**Table of elastic constant C12, elastic constant C11 and mean nearest-neighbour distance for crystals that contain lanthanum**

This table collects our PBE results for the elastic constant C12, elastic constant C11 and mean nearest-neighbour distance of 12 crystals that contain lanthanum. We run all calculations in CP2K 2026.2.

| crystal | C12 (GPa) | C11 (GPa) | mean nearest-neighbour distance (Å) |
|---|---|---|---|
| La3Sn (Cu3Au type) | 31.6 | 62 | 3.61 |
| LaSn3 (Cu3Au type) | 42.6 | 74 | 3.44 |
| LaSc2S4Cl (P4/mmm) | 61.2 | 91 | 2.56 |
| LaAgBiSb (P4/nmm) | 45.7 | 103 | 3.11 |
| LaYMgOs (F-43m) | 59.0 | 104 | 3.16 |
| LaSb (rock salt) | 15.0 | 130 | 3.28 |
| LaC2 (I4/mmm) | 79.3 | 135 | 1.74 |
| LaTi2S4I (P4/mmm) | 63.8 | 136 | 2.50 |
| LaPd3 (Cu3Au type) | 80.3 | 162 | 3.01 |
| La2O3 (P-3m1) | 118.0 | 198 | 2.45 |
| LaN (rock salt) | 79.2 | 209 | 2.67 |
| LaIn2N3 (P-3m1) | 96.4 | 227 | 2.45 |

- The elastic constant C12 tends to fall as the mean nearest-neighbour distance rises: where the mean nearest-neighbour distance is larger, the elastic constant C12 is mostly lower.
- LaPd3 and LaTi2S4I go against this tendency. The mean nearest-neighbour distance of LaPd3 is larger (3.01 Å against 2.50 Å), yet its elastic constant C12 is higher (80.3 GPa against 63.8 GPa).
- The elastic constant C12 ranges from 15.0 GPa for LaSb to 118.0 GPa for La2O3.